The table lists the density, mean nearest-neighbour distance and formation energy of 8 crystals of space group Pmmm, calculated with r2SCAN in GPAW. Unlike the other columns, the mean atomic mass is not calculated but taken from the formula.

```
crystal,mean atomic mass (u),density (g/cm³),mean nearest-neighbour distance (Å),formation energy (eV/atom)
TaRuO4,58,8.6,1.98,-2.0762
NaLi3H4,6,1.0,2.06,-0.3767
TiVSiGe,50,5.7,2.54,-0.3578
TiPtSi2,75,8.7,2.60,-0.5363
CoIrRuW,134,16.6,2.64,-0.0869
Mg2Cd2TeS3,62,4.9,2.70,-0.9966
Nb3Ru4Mo,97,10.4,2.70,-0.1126
Pb4TeSeS2,137,7.8,3.05,-0.5851
```

In most cases, a crystal with a higher mean atomic mass also has a larger mean nearest-neighbour distance. CoIrRuW goes against this tendency. Its mean atomic mass is higher than that of Mg2Cd2TeS3 (134 u against 62 u), yet its mean nearest-neighbour distance, 2.64 Å, is smaller than the 2.70 Å of Mg2Cd2TeS3. For the mean nearest-neighbour distance, the extremes are Pb4TeSeS2 at 3.05 Å and TaRuO4 at 1.98 Å.